## Computed volume per atom, effective electron mass and density: crystals that contain magnesium

For 7 crystals that contain magnesium, volume per atom, effective electron mass and density were calculated with PBE, using SIESTA 5.4.2. The atomic mass column is taken from the chemical formula alone.

```
crystal        structure  volume per atom (Å³)  electron mass (mₑ)  mean atomic mass (u)  density (g/cm³)
Mg3ZnSi2Ge2N8         P1                  11.5                0.27                 28.24             4.07
MgGeN2            P2_1/c                  13.0                0.23                 31.24             3.99
MgZn2O3           Cmc2_1                  12.3                0.23                 33.84             4.56
Mg2SeS                Cm                  25.4                0.23                 39.91             2.60
Mg6Te5Se           P-3m1                  26.2                0.21                 71.90             4.57
MgZn4CdO6           P2/m                  10.7                0.18                 41.19             6.42
MgSiAs2           Pna2_1                  24.5                0.12                 50.56             3.43
```

Effective electron mass ranges from 0.12 mₑ for MgSiAs2 to 0.27 mₑ for Mg3ZnSi2Ge2N8. A smaller effective electron mass is mostly found in crystals whose mean atomic mass is higher. The trend fails for Mg6Te5Se against MgZn4CdO6. Mean atomic mass: 71.90 u and 41.19 u. Effective electron mass: 0.21 mₑ and 0.18 mₑ. So Mg6Te5Se has the higher mean atomic mass, yet its effective electron mass is larger.